## Computed surface energy and mean nearest-neighbour distance for films with (110) faces

What the table holds is the surface energy and mean nearest-neighbour distance of 15 films with (110) faces, and every value comes from a SevenNet-0 calculation run in SevenNet 0.13.0.

```
crystal,crystal structure,film,surface energy (J/m²),mean nearest-neighbour distance (Å)
BN(110),zinc blende,6.4 Å,2.54,1.52
ZrN(110),rock salt,8.1 Å,2.12,2.21
FeCo(110),CsCl type,10.0 Å,2.05,2.42
VAlFeCo(110),F-43m,6.0 Å,2.03,2.40
Rh(110),fcc,8.0 Å,1.98,2.60
TaCo2Mo(110),Pmmm,4.3 Å,1.79,2.42
TiSi(110),rock salt,9.0 Å,1.72,2.53
ZrSiO4(110),I4_1/amd,9.4 Å,1.12,1.73
Ni2AuSn(110),Heusler,8.8 Å,0.86,2.61
Al(110),fcc,7.1 Å,0.73,2.76
SrSi2(110),I4_1/amd,7.9 Å,0.48,2.61
Mg2Pb(110),antifluorite,4.9 Å,0.43,3.08
AgGaS2(110),I-42d,4.0 Å,0.28,2.29
Ba3ZnP2S(110),P4/mmm,16.5 Å,0.27,2.77
HgZnTe2(110),I-42d,11.1 Å,0.14,2.69
```

Of all the crystals here, Mg2Pb(110) gives the largest mean nearest-neighbour distance, 3.08 Å, and BN(110) the smallest mean nearest-neighbour distance, 1.52 Å. Most of the time, the crystal with the higher surface energy is the one with the smaller mean nearest-neighbour distance. One exception is Rh(110) against AgGaS2(110): Rh(110) has the higher surface energy (1.98 J/m² against 0.28 J/m²), yet its mean nearest-neighbour distance is larger, 2.60 Å against 2.29 Å.